Below are longitudinal speed of sound and elastic constant C11 for 8 elemental crystals. They come from calculations with SevenNet-l3i5, carried out in SevenNet 0.13.0.

\begin{tabular}{lrrr}
\hline
crystal & structure & longitudinal speed of sound (km/s) & C11 (GPa) \\
\hline
C & diamond & 16.54 & 812 \\
Ir & fcc & 4.86 & 462 \\
Pd & hcp & 4.48 & 243 \\
Cu & fcc & 4.83 & 183 \\
Au & fcc & 2.90 & 154 \\
Si & diamond & 8.28 & 142 \\
Y & hcp & 3.62 & 56 \\
Sr & fcc & 2.68 & 14 \\
\hline
\end{tabular}

There is a tendency for longitudinal speed of sound and elastic constant C11 to go up together, with some exceptions. Si and Pd go against this tendency. Si has the higher longitudinal speed of sound (8.28 km/s against 4.48 km/s), yet its elastic constant C11 is lower (142 GPa against 243 GPa). The mean longitudinal speed of sound is 3.82 km/s for the 4 crystals that have the fcc structure and 8.23 km/s for the rest. Of all entries, C shows the highest longitudinal speed of sound (16.54 km/s) and Sr the lowest (2.68 km/s).